# Outward shift of the neighbours, density of states near the Fermi level, defect formation energy and maximum shift of a host atom computed for point defects in crystals that contain phosphorus

For 14 point defects in crystals that contain phosphorus we calculated the outward shift of the neighbours, density of states near the Fermi level, defect formation energy and maximum shift of a host atom with PBE, using VASP, and the results are collected in the table below.

| crystal | crystal structure | defect | mean outward shift of neighbours (Å) | DOS within 0.4 eV of the Fermi level (states/eV per atom) | defect formation energy (eV) | max. shift of a host atom (Å) |
|---|---|---|---|---|---|---|
| LaRu2P2 | I4/mmm | P-on-Ru antisite, cell of 25 atoms | 0.10 | 0.49 | 2.4 | 0.62 |
| Ni2P | P-62m | P-on-Ni antisite (11-fold site), cell of 27 atoms | 0.04 | 0.56 | 1.7 | 0.32 |
| CaFe2AsP | I4mm | Fe vacancy, cell of 24 atoms | −0.12 | 0.64 | 0.8 | 0.20 |
| Ga4AsPN2 | P3m1 | Ga vacancy (next to 3 N), cell of 31 atoms | 0.23 | 0.23 | 3.0 | 0.42 |
| Ga2SbP | P3m1 | Ga-on-P antisite, cell of 36 atoms | −0.01 | 0.18 | 1.2 | 0.04 |
| GaB5PN5 | P3m1 | N-on-P antisite, cell of 48 atoms | −0.19 | 0.01 | −2.4 | 0.19 |
| Na2Re2AsP | P4mm | Re-on-Na antisite (next to 4 As, 4 Na, 1 P and 4 Re), +3% biaxial strain in the (001) plane, cell of 24 atoms | −0.05 | 0.59 | 2.7 | 0.45 |
| In3Sb2P | P3m1 | In-on-Sb antisite (site 1 of 2), cell of 24 atoms | 0.02 | 0.18 | 1.1 | 0.07 |
| Ga2PN | R3m | Ga-on-P antisite, cell of 28 atoms | 0.05 | 0.17 | 2.2 | 0.15 |
| GaInSbP | P3m1 | In-on-Sb antisite, cell of 36 atoms | −0.04 | 0.20 | 0.6 | 0.24 |
| Cu3P | P-3c1 | Cu-on-P antisite, cell of 24 atoms | 0.03 | 0.25 | 0.5 | 0.52 |
| Al5GaAs5P | P3m1 | Al vacancy (site 5 of 5), cell of 35 atoms | 0.13 | 0.35 | 1.3 | 1.60 |
| CuSnPF | P4/mmm | Cu vacancy, cell of 31 atoms | 0.06 | 0.17 | −0.2 | 0.19 |
| LiCu2P2 | I4/mmm | Cu-on-Li antisite, cell of 25 atoms | 0.01 | 0.20 | 1.9 | 0.34 |

The density of states near the Fermi level and the maximum shift of a host atom broadly rise together: a higher density of states near the Fermi level usually comes with a larger maximum shift of a host atom. The Fe vacancy in CaFe2AsP and the Cu-on-P antisite in Cu3P run against this tendency. Although the density of states near the Fermi level of the Fe vacancy in CaFe2AsP is higher, 0.64 states/eV per atom as against 0.25 states/eV per atom, its maximum shift of a host atom (0.20 Å) is smaller than that of the Cu-on-P antisite in Cu3P (0.52 Å). The 4 crystals that contain arsenic have a mean density of states near the Fermi level of 0.45 states/eV per atom, compared with 0.24 states/eV per atom for the others.